# Table of crystals of space group R-3c: effective electron mass and mean nearest-neighbour distance

Calculated effective electron mass and mean nearest-neighbour distance are given for 12 crystals of space group R-3c. The calculations were done with PBEsol in SIESTA.

| crystal | electron mass (mₑ) | mean nearest-neighbour distance (Å) |
|---|---|---|
| LaGaO3 | 0.54 | 2.07 |
| LaScO3 | 1.06 | 2.13 |
| Y2O3 | 0.50 | 2.22 |
| In2O3 | 0.13 | 2.15 |
| CdCS3 | 0.49 | 1.91 |
| Ga2O3 | 0.22 | 1.94 |
| AlInO3 | 0.27 | 1.95 |
| Rh2O3 | 2.62 | 2.02 |
| Lu2O3 | 0.38 | 2.17 |
| LaAlO3 | 0.79 | 2.02 |
| ZnCO3 | 0.70 | 1.46 |
| CdSe3C | 0.20 | 2.06 |

Between mean nearest-neighbour distance and effective electron mass, no clear connection appears in this table. The mean nearest-neighbour distance ranges from 1.46 Å for ZnCO3 to 2.22 Å for Y2O3.